# Calculated effective hole mass, formation energy and mean nearest-neighbour distance of crystals that contain gallium

This entry collects calculated values of the effective hole mass, formation energy and mean nearest-neighbour distance for 12 crystals that contain gallium. All calculations were carried out in VASP at the r2SCAN level.

```
crystal        structure  hole mass (mₑ)  formation energy (eV/atom)  mean nearest-neighbour distance (Å)
ScV2GaO8             P-1            2.48                       −2.72                                 1.81
AlGaB4N6              Pm            0.78                       −0.93                                 1.59
Sc4GaIn2N7          I4mm            0.76                       −1.23                                 2.19
AlGa3S6               R3            0.60                       −0.78                                 2.38
Y2Sc4AlGaN8           P1            0.53                       −1.70                                 2.15
Al2GaIn2B3P8          Pm            0.29                       −0.23                                 2.17
Al2Ga5As4P3          R3m            0.21                       −0.53                                 2.40
GaB2As3             Imm2            0.21                       −0.10                                 2.14
AlGaTlP3            P3m1            0.20                       −0.32                                 2.40
Al5Ga2In3As10         Pm            0.19                       −0.51                                 2.48
AlGaIn2Sb4         I-42m            0.08                       −0.23                                 2.72
Ga5Sb4As              Cm            0.06                       −0.26                                 2.58
```

For most pairs of crystals in the table, the one with the larger effective hole mass has the smaller mean nearest-neighbour distance. One departure from this pattern concerns AlGa3S6 and GaB2As3. The effective hole mass of AlGa3S6 is larger (0.60 mₑ against 0.21 mₑ), while its mean nearest-neighbour distance is larger (2.38 Å against 2.14 Å). A mean effective hole mass of 1.26 mₑ is found for the 3 entries that contain scandium, compared with 0.29 mₑ for the rest of the table.